**Calculated band gap and ionisation energy for films that contain oxygen**

I calculated the band gap and ionisation energy of 7 films that contain oxygen with PBEsol+D3. The program used was GPAW 26.7.0. The results are collected in the table. A relaxation with r2SCAN was done first. The calculations here use the resulting structures.

| crystal | crystal structure | film | band gap (eV) | ionisation energy (eV) |
|---|---|---|---|---|
| MgSiO3(0001) | R-3 | 9.1 Å | 4.1 | 4.95 |
| SiGeO4(100) | Cmmm | 15.2 Å | 2.9 | 7.97 |
| GaAgO2(11-20) | R-3m | 9.0 Å | 0.7 | 5.26 |
| Li2SiO3(110) | Cmc2_1 | 14.0 Å | 4.4 | 5.70 |
| SiO2(001) | rutile | 12.1 Å | 2.4 | 6.49 |
| SnO2(001) | P4_2/mnm | 8.0 Å | 0.6 | 6.40 |
| Ga2O3(0001) | R-3c | 4.5 Å | 2.4 | 6.09 |

The ionisation energy does not show a clear connection to the band gap here. I split the table into two groups. The 4 crystals that contain silicon have a mean band gap of 3.5 eV. For the rest, the mean is 1.2 eV. SiO2(001) and SnO2(001) have nearly the same ionisation energy, 6.49 eV and 6.40 eV. Their band gap, however, is clearly different: 2.4 eV against 0.6 eV. The table spans values of the band gap from 0.6 eV to 4.4 eV. The top value is found for Li2SiO3(110). The bottom value is found for SnO2(001).